### Young's modulus and maximum zone-centre phonon frequency without LO shift for a set of crystals of space group C2/m

The table below lists the Young's modulus and maximum zone-centre phonon frequency without LO shift of 11 crystals of space group C2/m, all calculated with MACE-MPA-0 in MACE 0.3.16.

| crystal | Young's modulus (GPa) | max. phonon at Γ, no LO shift (cm⁻¹) |
|---|---|---|
| SrLaGa8 | 57.7 | 219.11 |
| Ta2Co3RhRu2 | 290.5 | 245.17 |
| Sr2LaTaAs4 | 86.5 | 175.67 |
| Cr2AuRuO4 | 154.8 | 616.55 |
| Fe3Ni8Pt | 262.7 | 279.03 |
| LuAlSe3 | 36.5 | 321.93 |
| Nb2Co7 | 223.6 | 355.13 |
| Y2Si2O7 | 151.0 | 1030.12 |
| LuGaO3 | 154.6 | 675.24 |
| Li3Mg2 | 33.2 | 319.01 |
| Ni3Bi4 | 62.4 | 144.73 |

The maximum zone-centre phonon frequency without LO shift is highest for Y2Si2O7, at 1030.12 cm⁻¹, and lowest for Ni3Bi4, at 144.73 cm⁻¹. For this set of crystals, the maximum zone-centre phonon frequency without LO shift neither rises nor falls in any recognisable way with the Young's modulus. The 3 crystals that contain oxygen have a mean maximum zone-centre phonon frequency without LO shift of 773.97 cm⁻¹, while the others average 257.47 cm⁻¹.